For 8 crystals of three elements, the table gives the Debye temperature, volume per atom and estimated Vickers hardness. The calculations used GFN1-xTB as implemented in tblite.

| crystal | elastic Debye temperature (K) | volume per atom (Å³) | estimated Vickers hardness (GPa) |
|---|---|---|---|
| Al3As2P (I-4m2) | 365 | 21.5 | 4.73 |
| SiGe7Sn2 (Imm2) | 282 | 25.4 | 4.75 |
| Al4SbP3 (Amm2) | 386 | 22.1 | 4.86 |
| In5AsP4 (Cm) | 245 | 26.9 | 3.48 |
| Si6GeSn5 (P31m) | 266 | 26.3 | 3.69 |
| Al3Ga4As7 (C2) | 295 | 23.0 | 4.38 |
| Al5As4P (Cm) | 346 | 21.6 | 4.53 |
| B4P3N (P6_3mc) | 1109 | 10.3 | 24.73 |

At 1109 K, the Debye temperature of B4P3N is the highest in the set. The Debye temperature of In5AsP4 is the lowest, at 245 K. Crystals with a larger volume per atom mostly have a lower Debye temperature. For Al4SbP3 and Al3As2P the order is not as expected. Al4SbP3 has a larger volume per atom (22.1 Å³ against 21.5 Å³) and a higher Debye temperature (386 K against 365 K).